Mean nearest-neighbour distance and effective hole mass for a set of crystals of space group I-43m

This section collects mean nearest-neighbour distance and effective hole mass for 9 crystals of space group I-43m. The values are results of PBEsol calculations carried out with Quantum ESPRESSO.

```
crystal   mean nearest-neighbour distance (Å)  hole mass (mₑ)
TaTl3Se4                                2.695             0.7
NbTl3Se4                                2.693             0.6
K3SbS4                                  2.649             1.5
VTl3Se4                                 2.593             0.8
Na3AsSe4                                2.590             0.7
Na3SbS4                                 2.568             0.9
Na3TaS4                                 2.514             0.8
Na3NbS4                                 2.514             0.8
Li3SbS4                                 2.506             0.7
```

No clear connection between the effective hole mass and the mean nearest-neighbour distance can be seen in these data.